A table of computed band gaps for crystals of three elements

The table lists 13 crystals of three elements with their band gaps. We calculated these values with rev-vdW-DF2, using CP2K. We used structures relaxed previously with PBE+D3(BJ). Unlike the other columns, the mean atomic mass comes from the formula.

```
crystal          band gap (eV)  mean atomic mass (u)
TiMoSe4 (P-6m2)          0.000                    77
NbW3Se8 (P-6m2)          0.000                   106
Mo2Se3S (P3m1)           0.658                    77
In2PCl (R3m)             1.150                    74
TaVO5 (P2_1/m)           1.815                    45
Al4Se3S (P3m1)           1.227                    47
TiTaS4 (P-6m2)           0.000                    60
Ga4SeS3 (P-6m2)          1.099                    57
NbW3Se8 (Pmm2)           0.000                   106
W2MoS6 (Cm)              0.829                    73
NbTeS (P-3m1)            0.000                    84
W2SeS3 (Pm)              0.868                    90
Pt3Se4S2 (R3)            0.000                   107
```

In most cases, the crystals with a higher mean atomic mass have a smaller band gap. The trend does not hold for W2SeS3 and TiTaS4. W2SeS3 has a mean atomic mass of 90 u, which is higher than the 60 u of TiTaS4. Its band gap of 0.868 eV is still larger than the 0.000 eV of TiTaS4. We separate the 3 crystals that contain niobium from the rest. Their mean band gap is 0.000 eV, against 0.765 eV for the others.